The table below lists the density and band gap of 7 crystals of four elements, calculated with PBEsol+U in the unnamed plane-wave code. Keep in mind that the mean atomic mass is taken from the formula and is not an output of the calculations. It should be kept in mind that such calculations cannot tell us whether every one of these crystals can actually be made. Some are known only on paper.

| crystal | structure | mean atomic mass (u) | density (g/cm³) | band gap (eV) |
|---|---|---|---|---|
| Sr2ZrGeO6 | Fm-3m | 43.51 | 5.8 | 4.300 |
| Ba2ZrSnO6 | Fm-3m | 58.06 | 6.8 | 4.161 |
| ZrHf2TiO8 | C222 | 52.01 | 6.5 | 3.267 |
| Mg3Zn2CdTe6 | P31m | 90.14 | 4.7 | 1.329 |
| Zr2HfTiS8 | P-4m2 | 55.44 | 4.7 | 0.687 |
| GdAgHgPt | F-43m | 165.20 | 13.7 | 0.000 |
| GdZnHgPt | F-43m | 154.57 | 13.2 | 0.000 |

Mean band gap: 3.909 eV for the 3 crystals that contain oxygen, 0.504 eV for all others. Where the mean atomic mass is higher, the band gap is usually smaller. The rule does not hold for every pair. Although Ba2ZrSnO6 has the higher mean atomic mass (58.06 u, compared with 52.01 u for ZrHf2TiO8), its band gap of 4.161 eV is larger than the 3.267 eV of ZrHf2TiO8.